Calculated maximum gap near the Fermi level and maximum atomic spin moment of point defects in crystals that contain oxygen

The following table gives calculated values for the maximum gap near the Fermi level and maximum atomic spin moment of 14 point defects in crystals that contain oxygen. All values come from rSCAN calculations performed in VASP. The underlying structures are those obtained from an earlier relaxation with PBEsol.

```json
[
  {"crystal": "NiO", "crystal structure": "R-3m", "defect": "Cd-doped, cell of 28 atoms", "max. gap near the Fermi level (eV)": 2.01, "max. spin moment of an atom (μB)": 1.55},
  {"crystal": "Li2TiSiO5", "crystal structure": "P4/nmm", "defect": "Li-on-Ti antisite, cell of 36 atoms", "max. gap near the Fermi level (eV)": 3.33, "max. spin moment of an atom (μB)": 1.11},
  {"crystal": "GeO2", "crystal structure": "P3_221", "defect": "Ge vacancy, cell of 26 atoms", "max. gap near the Fermi level (eV)": 1.62, "max. spin moment of an atom (μB)": 0.87},
  {"crystal": "Na3SbO3", "crystal structure": "I-43m", "defect": "Sb vacancy, cell of 27 atoms", "max. gap near the Fermi level (eV)": 2.08, "max. spin moment of an atom (μB)": 0.72},
  {"crystal": "TiO2", "crystal structure": "Pbcn", "defect": "Ti vacancy, cell of 23 atoms", "max. gap near the Fermi level (eV)": 1.94, "max. spin moment of an atom (μB)": 0.66},
  {"crystal": "RbTlO", "crystal structure": "P4/nmm", "defect": "N-doped, cell of 24 atoms", "max. gap near the Fermi level (eV)": 0.93, "max. spin moment of an atom (μB)": 0.59},
  {"crystal": "Al3GaO6", "crystal structure": "Cm", "defect": "Al vacancy (site 3 of 3), cell of 29 atoms", "max. gap near the Fermi level (eV)": 4.24, "max. spin moment of an atom (μB)": 0.58},
  {"crystal": "La2O3", "crystal structure": "C2/m", "defect": "N-doped, −1% biaxial strain in the (11-20) plane, cell of 30 atoms", "max. gap near the Fermi level (eV)": 2.06, "max. spin moment of an atom (μB)": 0.56},
  {"crystal": "Ga2O3", "crystal structure": "R-3c", "defect": "Ga vacancy, cell of 39 atoms", "max. gap near the Fermi level (eV)": 3.00, "max. spin moment of an atom (μB)": 0.47},
  {"crystal": "SiO2", "crystal structure": "C222_1", "defect": "12.5% As", "max. gap near the Fermi level (eV)": 2.20, "max. spin moment of an atom (μB)": 0.41},
  {"crystal": "Si3Bi2O9", "crystal structure": "P6_3/m", "defect": "Pb-doped, cell of 28 atoms", "max. gap near the Fermi level (eV)": 3.29, "max. spin moment of an atom (μB)": 0.23},
  {"crystal": "LiTaGeO5", "crystal structure": "C2/c", "defect": "Ga-doped, cell of 32 atoms", "max. gap near the Fermi level (eV)": 4.23, "max. spin moment of an atom (μB)": 0.23},
  {"crystal": "TiPbBi2O6", "crystal structure": "R3", "defect": "Li interstitial, cell of 31 atoms", "max. gap near the Fermi level (eV)": 0.83, "max. spin moment of an atom (μB)": 0.18},
  {"crystal": "BaTiO3", "crystal structure": "R3m", "defect": "In-doped, cell of 35 atoms", "max. gap near the Fermi level (eV)": 2.80, "max. spin moment of an atom (μB)": 0.07}
]
```

Among the crystals in the table, the Al vacancy in Al3GaO6 has the largest maximum gap near the Fermi level, at 4.24 eV, while the Li interstitial in TiPbBi2O6 has the smallest, at 0.83 eV. The maximum gap near the Fermi level and the maximum atomic spin moment show no evident connection across these crystals. With maximum gaps near the Fermi level of 3.33 eV and 3.29 eV, the Li-on-Ti antisite in Li2TiSiO5 and Pb-doped Si3Bi2O9 are almost alike in this respect, whereas their maximum atomic spin moments, 1.11 μB and 0.23 μB, are clearly apart.